**Calculated volume per atom and density for crystals of space group Cmmm**

Calculated values of the volume per atom and density for 12 crystals of space group Cmmm are collected in the table. The calculations used PBE in VASP 6.6.1. The mean atomic mass is not a result of the calculations. It follows directly from the formula. Since PBE usually gives volumes slightly larger than measured, the densities it gives are slightly too low. These results say nothing about whether every crystal listed can actually be made. Some are known only on paper.

```
crystal	volume per atom (Å³)	mean atomic mass (u)	density (g/cm³)
ZrSiSe4	24.07	72.5	5.00
TaNbO5	19.19	50.6	4.37
Sr2Ti2Se3O3	18.73	55.6	4.93
W2Mo	16.05	154.5	15.99
PtSO	14.78	81.0	9.10
Ba2SrHfTi2O9	13.37	52.0	6.46
FeCoF4	12.20	31.8	4.33
NaLaTi2O6	11.88	35.4	4.94
WMo3O8	11.25	50.0	7.38
SnSiO4	10.22	35.1	5.71
Ti2CN	9.87	30.4	5.12
AlFe2B2	9.16	32.1	5.81
```

A higher mean atomic mass mostly goes with a larger volume per atom in this table. Against this tendency, PtSO has a higher mean atomic mass than TaNbO5 (81.0 u against 50.6 u) and still a smaller volume per atom (14.78 Å³ against 19.19 Å³). A second exception involves W2Mo and ZrSiSe4. W2Mo has the higher mean atomic mass (154.5 u against 72.5 u), yet its volume per atom of 16.05 Å³ is smaller than the 24.07 Å³ found for ZrSiSe4. Of all the crystals listed, ZrSiSe4 has the largest volume per atom (24.07 Å³) and AlFe2B2 the smallest (9.16 Å³).